The table lists the minimum direct gaps of 8 crystals of space group P-6m2, calculated with B3LYP in VASP. The calculations start from structures already relaxed with PBEsol. The formula alone fixes the mean atomic mass, so it is not a calculated result.

```
crystal    minimum direct gap (eV)  mean atomic mass (u)
KSrCO3F                        6.2                  29.4
LaScO3                         3.8                  46.4
KSrGeO3F                       4.7                  38.0
La2ScAlO6                      5.3                  44.6
ScAlIn2O6                      4.5                  39.8
ScAlBi2O6                      3.3                  58.6
Y2ScAlO6                       5.1                  34.6
KSrSiO3F                       4.9                  31.7
```

- A higher mean atomic mass tends to go with a smaller minimum direct gap.
- La2ScAlO6 and KSrGeO3F go against this tendency: La2ScAlO6 has the higher mean atomic mass (44.6 u against 38.0 u), yet its minimum direct gap is larger (5.3 eV against 4.7 eV).
- The minimum direct gap peaks at 6.2 eV for KSrCO3F and bottoms out at 3.3 eV for ScAlBi2O6.
- The series KSrCO3F 6.2 eV, KSrSiO3F 4.9 eV, KSrGeO3F 4.7 eV replaces one element by the next heavier member of its group, and the minimum direct gap decreases each time.
- Crystals that contain potassium (3 of them) reach a mean minimum direct gap of 5.3 eV, against 4.4 eV for the rest.